### Results for crystals of space group R-3m: electronic permittivity, formation energy, density and volume per atom

Using the unnamed code, PBEsol calculations were carried out for 13 crystals of space group R-3m. The table holds their calculated electronic permittivity, formation energy, density and volume per atom.

```
crystal      electronic relative permittivity  formation energy (eV/atom)  density (g/cm³)  volume per atom (Å³)
Sr3Ta2O8                                 3.62                      −3.003             6.21                  15.5
Ca3Ta2O8                                 3.69                      −2.977             5.45                  14.3
LiScO2                                   3.76                      −2.901             2.83                  12.3
Ba3Ta2O8                                 3.78                      −3.018             6.75                  17.1
Ba3Nb2O8                                 3.89                      −2.958             5.46                  17.0
CdCN2                                    4.62                       0.064             4.86                  13.0
Zn2GaIn3O8                               4.70                      −1.616             6.59                  12.1
CaLiMg3B3N6                              4.75                      −0.928             2.66                  10.5
CdHgC2N4                                 5.49                       0.277             6.07                  13.4
Si5GeN8                                  5.58                      −0.933             4.50                   8.6
YScIn2N4                                 9.05                      −0.862             6.91                  12.6
Sc2GaInN4                                9.09                      −0.980             6.20                  11.1
Sc3GaN4                                 10.31                      −1.574             5.06                  10.7
```

The highest electronic permittivity in the table belonged to Sc3GaN4 (10.31), the lowest to Sr3Ta2O8 (3.62). The volume per atom mostly fell as the electronic permittivity rose across the table.

CdHgC2N4 and LiScO2 went against this tendency. CdHgC2N4 had the higher electronic permittivity (5.49 against 3.76), yet its volume per atom (13.4 Å³) was larger than that of LiScO2 (12.3 Å³). The comparison of YScIn2N4 with CaLiMg3B3N6 also went against the tendency: with the higher electronic permittivity of the two (9.05 against 4.75), YScIn2N4 still had the larger volume per atom (12.6 Å³ against 10.5 Å³). CdHgC2N4 and Si5GeN8 had nearly the same electronic permittivity (5.49 and 5.58) but clearly different volumes per atom (13.4 Å³ and 8.6 Å³). Down one group of the periodic table, the electronic permittivity changed without a steady trend: Ca3Ta2O8 3.69, Sr3Ta2O8 3.62, Ba3Ta2O8 3.78.